## Crystals that contain lutetium: band gaps

In this exercise we look at 9 crystals that contain lutetium. Their band gaps were calculated with HSE06, using VASP, and are listed in the table. Before these calculations, the structures had been relaxed with another method, PBEsol. Only the formula is needed for the mean atomic mass, so it does not depend on the calculations.

```
crystal       structure  band gap (eV)  mean atomic mass (u)
Lu2Si2O7          Fd-3m            7.0                 47.10
La2LuScO6         P-6m2            4.9                 59.37
LuVO4          I4_1/amd            4.5                 48.32
LaLuV2O8          I-4m2            4.4                 45.31
LiLu4AlS8         F-43m            2.2                 70.73
Lu3Te3N           P-62m            0.7                131.67
LuNiSb     half-Heusler            0.4                118.47
LuGa5Co          P4/mmm            0.0                 83.22
Lu2CuO4          I4/mmm            0.0                 68.21
```

Grouping the crystals helps here: the 5 that contain oxygen have a mean band gap of 4.2 eV, the rest a mean of 0.8 eV. In most cases, a crystal with a higher mean atomic mass has a smaller band gap.

Compare Lu3Te3N with Lu2CuO4. The mean atomic mass of Lu3Te3N is higher (131.67 u against 68.21 u), while its band gap is larger (0.7 eV against 0.0 eV). Likewise, La2LuScO6 does not fit the pattern when set beside LaLuV2O8. Its mean atomic mass is higher (59.37 u against 45.31 u), yet the band gap of La2LuScO6 is larger than that of LaLuV2O8, 4.9 eV against 4.4 eV.